### Volume per atom, formation energy, bulk modulus and Young's modulus of crystals of space group I4mm that contain phosphorus

We ran PBEsol calculations in VASP 6.6.1 for 6 crystals of space group I4mm that contain phosphorus. The table shows the resulting volume per atom, formation energy, bulk modulus and Young's modulus.

| crystal | volume per atom (Å³) | formation energy (eV/atom) | bulk modulus (GPa) | Young's modulus (GPa) |
|---|---|---|---|---|
| Nb2V2Si4As3P | 14.7 | −0.6070 | 168.02 | 271.4 |
| SnP | 21.6 | −0.0683 | 68.20 | 101.2 |
| Ca4SbPO | 23.3 | −1.6997 | 55.46 | 93.3 |
| BaNi2AsP | 18.7 | −0.7555 | 78.41 | 90.8 |
| K4Mg4SbP3 | 26.4 | −0.6243 | 28.43 | 46.0 |
| K4Mg4Sb3P | 29.8 | −0.5938 | 24.33 | 39.0 |

- SnP has the highest formation energy, at −0.0683 eV/atom. Ca4SbPO has the lowest formation energy, at −1.6997 eV/atom.
- We see no clear link between the formation energy and the volume per atom here.
- The mean formation energy is −0.9726 eV/atom for the 3 crystals that contain antimony and −0.4769 eV/atom for the rest.